## Minimum direct gaps across crystals of space group Cm

For 14 crystals of space group Cm I calculated the minimum direct gaps with rev-vdW-DF2, using VASP. The results are in the table below. Before these calculations, the structures had been relaxed with PBE. The mean atomic mass needs no calculation and follows directly from each formula.

```
crystal     mean atomic mass (u)  minimum direct gap (eV)
Al4Ga4P7N                  38.60                      0.2
Si13Ge3                    36.44                      0.6
Y2Sc3AlN6                  35.31                      0.7
Y2Sc3GaN6                  38.87                      0.8
Y2Sc3InN6                  42.63                      0.9
Si4Ge                      36.99                      0.9
Cs4SnPbSe6                110.95                      1.0
InAlN2                     42.45                      1.1
YAl2In2N5                  44.25                      1.3
SiC11                      13.35                      2.5
YScGa4N6                   41.40                      2.6
Cd4B3SbO10                 42.43                      2.7
KScCd2F8                   38.40                      3.5
Al5GaN6                    24.06                      3.6
```

The largest minimum direct gap in the table belongs to Al5GaN6 (3.6 eV), the smallest to Al4Ga4P7N (0.2 eV). Mean atomic mass does not follow minimum direct gap in any obvious way in these data. I find a steady rise in minimum direct gap along Y2Sc3AlN6 0.7 eV, Y2Sc3GaN6 0.8 eV, Y2Sc3InN6 0.9 eV, as one element moves down its group.